The table lists shear modulus, transverse speed of sound, bulk modulus and mean nearest-neighbour distance for 8 crystals of four elements, calculated with r2SCAN+D4 in the unnamed plane-wave code.

```
crystal             shear modulus (GPa)  transverse speed of sound (km/s)  bulk modulus (GPa)  mean nearest-neighbour distance (Å)
Al2GaInO6 (R3)                      111                               4.4                 226                                 1.91
MgZn3Cd2O6 (P31m)                    31                               2.3                 130                                 1.99
Al2GaInS6 (R3)                       46                               3.4                  99                                 2.40
MgZnCd2S4 (Pm)                       20                               2.3                  65                                 2.41
Na2In3AgS6 (C2/m)                    33                               2.6                  62                                 2.67
Mg3Zn2CdSe6 (P31m)                   20                               2.1                  56                                 2.50
AlIn3BiAs3 (Amm2)                    26                               2.1                  54                                 2.62
GaIn3BiAs3 (Amm2)                    25                               2.0                  53                                 2.62
```

The highest transverse speed of sound belongs to Al2GaInO6 (4.4 km/s), the lowest to GaIn3BiAs3 (2.0 km/s). Crystals whose bulk modulus is higher tend to have a higher transverse speed of sound as well. Compared with Na2In3AgS6, MgZn3Cd2O6 has a higher bulk modulus (130 GPa, 62 GPa) and still a lower transverse speed of sound (2.3 km/s, 2.6 km/s). Mean transverse speed of sound: 3.3 km/s for the 3 crystals that contain aluminium, 2.3 km/s for the others.